Crystals that contain lithium: minimum direct gap, volume per atom and minimum optical phonon frequency

Each of the 7 crystals that contain lithium below appears with its minimum direct gap, volume per atom and minimum optical phonon frequency. The values come from calculations with rSCAN in GPAW 26.7.0.

```
crystal                minimum direct gap (eV)  volume per atom (Å³)  min. optical phonon at Γ (cm⁻¹)
LiZnP (half-Heusler)                      2.15                15.463                            233.6
LiZnAs (half-Heusler)                     1.19                17.180                            179.5
Li2Se (antifluorite)                      4.00                17.986                            279.5
NaLiS (half-Heusler)                      3.67                19.653                            245.9
LiZnSb (half-Heusler)                     1.21                21.293                            149.3
Li2Te (antifluorite)                      3.70                23.212                            247.7
CsLiSe (P4/nmm)                           2.82                29.277                             54.7
```

Li2Se has the highest minimum optical phonon frequency in the table, 279.5 cm⁻¹, and CsLiSe the lowest, 54.7 cm⁻¹. A higher minimum optical phonon frequency usually goes with a larger minimum direct gap, although the trend is not strict. Compare LiZnAs with CsLiSe: the minimum optical phonon frequency of LiZnAs, 179.5 cm⁻¹, exceeds that of CsLiSe, 54.7 cm⁻¹, yet the minimum direct gap of LiZnAs, 1.19 eV, is smaller than the 2.82 eV of CsLiSe. The minimum optical phonon frequency drops step by step as one element descends its group: LiZnP 233.6 cm⁻¹, LiZnAs 179.5 cm⁻¹, LiZnSb 149.3 cm⁻¹.